### Computed formation energy, isotopically pure lattice thermal conductivity at 300 K and elastic constant C13 of crystals of space group R3m that contain antimony

PBEsol calculations in VASP gave the formation energy, isotopically pure lattice thermal conductivity at 300 K and elastic constant C13 listed here for 12 crystals of space group R3m that contain antimony.

| crystal | formation energy (eV/atom) | lattice thermal conductivity at 300 K, single isotopes (W/(m K)) | C13 (GPa) |
|---|---|---|---|
| AlIn4Sb5 | −0.072 | 9.30 | 25.35 |
| AlGaIn2Sb4 | −0.073 | 10.92 | 26.25 |
| AlGa4Sb5 | −0.116 | 25.82 | 26.29 |
| AlGa2In2Sb5 | −0.076 | 10.11 | 26.67 |
| Al2GaIn2Sb5 | −0.078 | 10.76 | 26.85 |
| InAlSb2 | −0.080 | 13.44 | 26.91 |
| GaAlSb2 | −0.113 | 33.46 | 27.50 |
| Al3GaInSb5 | −0.090 | 13.03 | 27.80 |
| Ga5Sb3P2 | −0.156 | 15.24 | 29.99 |
| Al4Sb3As | −0.163 | 26.52 | 31.32 |
| Al4Sb3P | −0.166 | 19.79 | 32.75 |
| Al5Sb3P2 | −0.215 | 20.20 | 34.47 |

In elastic constant C13, the table spanned 25.35 GPa (AlIn4Sb5) to 34.47 GPa (Al5Sb3P2). A tendency showed between elastic constant C13 and formation energy: as one rose, the other mostly fell. The comparison of InAlSb2 with AlGa4Sb5 ran the other way. With 26.91 GPa against 26.29 GPa, InAlSb2 had the higher elastic constant C13, yet its formation energy of −0.080 eV/atom was higher than the −0.116 eV/atom of AlGa4Sb5. The 3 crystals that contain phosphorus had a mean elastic constant C13 of 32.40 GPa, the others one of 27.22 GPa.